The workflow computed defect formation energy and gap between filled and empty levels for 7 point defects in crystals that contain aluminium. It used PBE as the method and GPAW as the program. The results are collected in the following table.

```
crystal    crystal structure                                               defect  defect formation energy (eV)  gap between filled and empty levels (eV)
ScAl7N8                   Pm    Sc-on-Al antisite (site 4 of 7), cell of 32 atoms                        -0.109                                      3.82
AlInAsP                  R3m                  As-on-In antisite, cell of 28 atoms                         1.324                                      0.59
AlBSbAs                  R3m                   B-on-Al antisite, cell of 28 atoms                         1.328                                      0.85
AlIn2As3               I-4m2                  As-on-In antisite, cell of 30 atoms                         1.567                                      0.52
Y3Sc2AlN6               P2/m   N vacancy (next to 4 Sc and 2 Y), cell of 23 atoms                         3.274                                      0.00
Cr4AlCuS8              F-43m  S vacancy (next to 1 Al and 3 Cr), cell of 27 atoms                         3.358                                      0.25
Al4C3                   R-3m           Al vacancy (1-fold site), cell of 27 atoms                         4.221                                      0.00
```

As a rule, the defect formation energy is lower in crystals whose gap between filled and empty levels is larger. The B-on-Al antisite in AlBSbAs and the As-on-In antisite in AlInAsP are an example of an exception. Although the gap between filled and empty levels of the B-on-Al antisite in AlBSbAs is larger, at 0.85 eV against 0.59 eV, its defect formation energy is higher, at 1.328 eV against 1.324 eV. All defects are treated as neutral. The defect energies assume that atoms are exchanged with the pure elements.